The table lists the calculated volume per atom and lattice parameter c of 11 crystals of space group R-3c, obtained with r2SCAN+D3(BJ) in the unnamed plane-wave code.

| crystal | volume per atom (Å³) | c (Å) |
|---|---|---|
| Zr3O2 | 14.21 | 15.7962 |
| In2O3 | 12.65 | 14.5057 |
| LiTaO3 | 10.50 | 13.6459 |
| LiNbO3 | 10.51 | 13.6446 |
| LiOsO3 | 9.69 | 13.0114 |
| Al2O3 | 8.43 | 12.9567 |
| AlBiO3 | 10.64 | 12.9087 |
| AlInO3 | 9.82 | 12.7819 |
| ScAlO3 | 9.32 | 12.3925 |
| Sr3LiSbO6 | 13.89 | 11.1468 |
| Sr3LiNbO6 | 13.90 | 11.1128 |

The volume per atom is largest for Zr3O2 (14.21 Å³) and smallest for Al2O3 (8.43 Å³). Across the table, the volume per atom gives no clear indication of the lattice parameter c. The 4 crystals that contain aluminium have a mean volume per atom of 9.55 Å³, the others one of 12.19 Å³.